Crystals that contain nitrogen: calculated minimum direct gap and volume per atom

Calculations with r2SCAN, carried out in GPAW, provide the minimum direct gap and volume per atom of the 10 crystals that contain nitrogen listed below.

```
crystal  structure  minimum direct gap (eV)  volume per atom (Å³)
YAlN2         P3m1                     2.94                 14.23
KN3           R-3m                     4.99                 20.07
ScGaN2        P3m1                     2.70                 12.99
LuAl3N4       P3m1                     3.36                 11.88
Ba2BeN2     I4/mmm                     1.12                 20.72
NaTaN2        R-3m                     2.22                 11.91
NaSeCN         R3m                     3.81                 21.60
Sc2AlN3     I4/mmm                     0.82                 10.51
Al3BN4       P-43m                     4.01                  9.25
GaBPN         P3m1                     0.73                 11.93
```

The values of volume per atom do not follow those of minimum direct gap in any recognizable pattern here. Separating the 4 crystals that contain aluminium from the rest gives mean volumes per atom of 11.47 Å³ and 16.54 Å³, respectively.